The values in the table below are the maximum zone-centre phonon frequency without LO shift, isotopically pure lattice thermal conductivity at 300 K and band gap of 11 crystals of three elements, calculated with r2SCAN using the unnamed plane-wave code.

| crystal | structure | max. phonon at Γ, no LO shift (cm⁻¹) | lattice thermal conductivity at 300 K, single isotopes (W/(m K)) | band gap (eV) |
|---|---|---|---|---|
| GaAlN2 | Pmc2_1 | 732 | 145.4 | 3.6 |
| AlGa4N5 | R3m | 795 | 144.0 | 2.5 |
| ScAl5N6 | P3m1 | 859 | 107.1 | 3.4 |
| Al6As5P | P3m1 | 444 | 57.5 | 2.0 |
| Ga3AlAs4 | P-43m | 360 | 35.7 | 1.3 |
| MgZn4O5 | I-4m2 | 624 | 34.2 | 1.6 |
| Ga7As6P | R3m | 367 | 33.8 | 1.1 |
| In7As6P | R3m | 316 | 22.0 | 0.2 |
| CdPbP2 | I-42d | 309 | 16.7 | 0.0 |
| InCuTe2 | P-4m2 | 178 | 8.4 | 0.3 |
| Zn3CdSe4 | Pmm2 | 222 | 8.1 | 1.5 |

ScAl5N6 comes out with the highest maximum zone-centre phonon frequency without LO shift in the table (859 cm⁻¹), and InCuTe2 with the lowest maximum zone-centre phonon frequency without LO shift (178 cm⁻¹). The isotopically pure lattice thermal conductivity at 300 K follows the maximum zone-centre phonon frequency without LO shift fairly well, in the sense that crystals whose maximum zone-centre phonon frequency without LO shift is higher mostly have a higher isotopically pure lattice thermal conductivity at 300 K too. An example that does not follow the pattern is ScAl5N6, whose maximum zone-centre phonon frequency without LO shift of 859 cm⁻¹ exceeds the 732 cm⁻¹ of GaAlN2, while the isotopically pure lattice thermal conductivity at 300 K of ScAl5N6 (107.1 W/(m K)) is lower than that of GaAlN2 (145.4 W/(m K)). Averaged over the 3 crystals that contain nitrogen, the maximum zone-centre phonon frequency without LO shift is 795 cm⁻¹, compared with 352 cm⁻¹ for the rest.